Surface energy, band gap, ionisation energy and electron affinity across films that contain yttrium

We calculate the surface energy, band gap, ionisation energy and electron affinity of 11 films that contain yttrium with PBEsol, using GPAW, and collect the results in the table below.

```
crystal         crystal structure    film  surface energy (J/m²)  band gap (eV)  ionisation energy (eV)  electron affinity (eV)
YAlN2(11-20)                 R-3m   8.0 Å                   2.17            0.8                     3.2                     2.4
YScAlN3(11-20)               P3m1   8.0 Å                   2.32            0.7                     3.2                     2.5
Y2O3(0001)                   R-3c  10.0 Å                   1.54            2.4                     3.6                     1.1
YScInN3(010)                 Imm2   4.7 Å                   0.98            1.5                     3.9                     2.4
YCuSO(11-20)                  R3m   7.6 Å                   0.98            1.7                     4.1                     2.5
Y2SO2(11-20)                P-3m1   7.5 Å                   1.28            2.6                     4.6                     2.0
YScO3(100)                   C2/m   5.8 Å                   0.81            3.8                     5.7                     2.0
Y2TeO6(10-11)                 R-3   4.9 Å                   0.76            2.9                     5.8                     2.9
YTlBr4(010)                  Cmmm  15.7 Å                   0.03            2.8                     6.4                     3.6
YVO4(101)                  I4_1/a   4.6 Å                   0.72            3.4                     7.0                     3.6
Na3YCl6(11-20)                R-3   7.0 Å                   0.27            4.7                     7.1                     2.4
```

Na3YCl6(11-20) has the largest band gap in the table (4.7 eV), and YScAlN3(11-20) has the smallest band gap (0.7 eV). The ionisation energy and the band gap follow a common tendency, with a higher ionisation energy generally going with a larger band gap. The tendency does not hold for YTlBr4(010) and YScO3(100). With an ionisation energy of 6.4 eV, YTlBr4(010) exceeds YScO3(100) (5.7 eV) in this respect, but its band gap of 2.8 eV is smaller than that of YScO3(100), which is 3.8 eV. The 3 crystals that contain nitrogen have a mean band gap of 1.0 eV, and the others one of 3.0 eV.